Minimum direct gaps for a set of crystals that contain germanium

Calculations with r2SCAN in the unnamed code gave the minimum direct gaps of 9 crystals that contain germanium, which are collected in this table. The crystal structures had been relaxed with PBE before these calculations. The mean atomic mass in the table was not a result of the calculations but followed from the formula.

```
crystal        structure  mean atomic mass (u)  minimum direct gap (eV)
GeSnO4              P2_1                 42.56                    2.898
GeO2              rutile                 34.88                    1.902
Ag4GeCS6              Cm                 59.04                    0.802
Mg2GeSnO6             R3                 33.59                    3.766
GeSnBi2Sb2Te8         P2                133.83                    0.249
GeO2              P3_221                 34.88                    3.903
Zn6GeO7             C2/m                 41.21                    1.913
Ge2Bi2Te5             Cm                133.47                    0.437
Sc2GeTe2S2         I-4m2                 68.84                    0.945
```

Of the crystals in the table, GeO2 (P3_221) had the largest minimum direct gap, at 3.903 eV, and GeSnBi2Sb2Te8 the smallest, at 0.249 eV. Where the mean atomic mass was higher, the minimum direct gap was usually smaller. One counterexample was GeSnO4, whose mean atomic mass of 42.56 u was higher than that of GeO2 (rutile), at 34.88 u. Its minimum direct gap, 2.898 eV, was nevertheless larger than the 1.902 eV found for GeO2 (rutile). Splitting the table into the 5 crystals that contain oxygen and the rest gave mean minimum direct gaps of 2.876 eV and 0.608 eV. Calculations of this kind did not show whether all of these crystals can be made, and some of them exist only on paper.